Below are the density of states near the Fermi level, surface energy and band gap of 11 films with (11-20) faces. The calculations used PBE as implemented in VASP 6.6.1.

| crystal | crystal structure | film | DOS within 0.2 eV of the Fermi level (states/eV per atom) | surface energy (J/m²) | band gap (eV) |
|---|---|---|---|---|---|
| NiPt(11-20) | WC type | 5.4 Å | 1.76 | 1.90 | 0.0 |
| Co2Rh(11-20) | CdI2 type | 6.5 Å | 1.32 | 2.19 | 0.0 |
| TaVC2(11-20) | R-3m | 4.6 Å | 0.63 | 3.25 | 0.0 |
| TaNbC2(11-20) | R-3m | 4.8 Å | 0.59 | 3.27 | 0.0 |
| CoNi2Si6(11-20) | P-3m1 | 5.7 Å | 0.54 | 1.48 | 0.0 |
| CaAlSi(11-20) | P-6m2 | 8.4 Å | 0.53 | 1.00 | 0.0 |
| Ti2GaAs3(11-20) | P-6m2 | 5.4 Å | 0.50 | 0.85 | 0.0 |
| CoAgAs4(11-20) | R-3m | 6.3 Å | 0.50 | 0.36 | 0.0 |
| In2CO(11-20) | P3m1 | 5.5 Å | 0.35 | 0.94 | 0.0 |
| Si2Ge3C3(11-20) | P3m1 | 8.2 Å | 0.26 | 0.72 | 0.0 |
| Na6SiTe(11-20) | P-6m2 | 5.3 Å | 0.23 | 0.21 | 0.0 |

The surface energy ranges from 0.21 J/m² for Na6SiTe(11-20) to 3.27 J/m² for TaNbC2(11-20). Compared pair by pair, the crystal whose surface energy is higher usually has the higher density of states near the Fermi level too. TaNbC2(11-20) and NiPt(11-20) go against this tendency. TaNbC2(11-20) has the higher surface energy (3.27 J/m² against 1.90 J/m²), yet its density of states near the Fermi level is lower: 0.59 states/eV per atom against 1.76 states/eV per atom. The 4 crystals that contain silicon have a mean surface energy of 0.85 J/m², the others a mean of 1.82 J/m².